## The density of states near the Fermi level and net spin moment per atom of crystals of space group R-3m

This table collects calculated values of density of states near the Fermi level and net spin moment per atom for 17 crystals of space group R-3m. The calculations used r2SCAN as implemented in VASP 6.6.1. A separate relaxation with PBE supplied the crystal structures.

| crystal | DOS within 0.2 eV of the Fermi level (states/eV per atom) | net moment per atom (μB) |
|---|---|---|
| NaTiS2 | 0.317 | 0.25 |
| Fe5Ni3Pt2 | 1.060 | 1.87 |
| Co3Cu | 0.713 | 1.36 |
| Al3Co | 0.376 | 0.22 |
| CoAg | 0.530 | 0.92 |
| Fe5Co3Pt2 | 0.884 | 2.23 |
| FeNi | 0.926 | 1.74 |
| Co3Pd | 0.906 | 1.52 |
| Al4CoNi2Ru | 0.229 | 0.20 |
| Fe4Pt | 0.495 | 2.42 |
| Ti4CrN5 | 0.395 | 0.22 |
| CrCo3 | 0.822 | 1.27 |
| Zr2FeCo3 | 0.908 | 0.83 |
| Al2Cu3Ru3 | 0.475 | 0.37 |
| Fe2Co4SiPb | 0.472 | 1.43 |
| CrMoC2 | 0.426 | 0.47 |
| CoMo | 0.840 | 0.80 |

The density of states near the Fermi level and the net spin moment per atom mostly rise together in this table. One exception is Zr2FeCo3. Its density of states near the Fermi level of 0.908 states/eV per atom exceeds the 0.495 states/eV per atom of Fe4Pt, but its net spin moment per atom (0.83 μB) is smaller than that of Fe4Pt (2.42 μB).